# Calculated mean nearest-neighbour distance, density and formation energy of crystals that contain cobalt

For 9 crystals that contain cobalt, the mean nearest-neighbour distance, density and formation energy given below were calculated with PBEsol in VASP. The mean atomic mass requires no calculation, since the formula alone fixes it.

```
crystal,structure,mean nearest-neighbour distance (Å),density (g/cm³),mean atomic mass (u),formation energy (eV/atom)
CoAs,Cmc2_1,2.3057,8.409,67,-0.34
Co2IrRuSi8,Cmmm,2.3221,6.434,53,-0.51
CoPdSi2Ge2,R-3m,2.3658,6.753,61,-0.34
CoPdPt6Si8,Pm,2.3834,11.265,98,-0.72
Al3Co2Ag,P2/m,2.4521,6.507,51,-0.27
Co3Ru,R-3m,2.4595,10.269,69,0.15
Ti3NbCo12,Cmmm,2.4835,8.849,59,-0.28
FeCoAu,Pmm2,2.5016,13.205,104,0.15
Co3Pd2,I4/mmm,2.5166,10.598,78,0.07
```

At the top of the mean nearest-neighbour distance scale stands Co3Pd2 with 2.5166 Å, at the bottom CoAs with 2.3057 Å. Ordered by formation energy, the crystals fall roughly into the same order of mean nearest-neighbour distance. One departure from this trend concerns CoAs and CoPdPt6Si8. Although the formation energy of CoAs is higher (-0.34 eV/atom versus -0.72 eV/atom), its mean nearest-neighbour distance is smaller (2.3057 Å versus 2.3834 Å).

Not all of these crystals need be realizable, since calculations of this kind do not address synthesis, and some exist only on paper.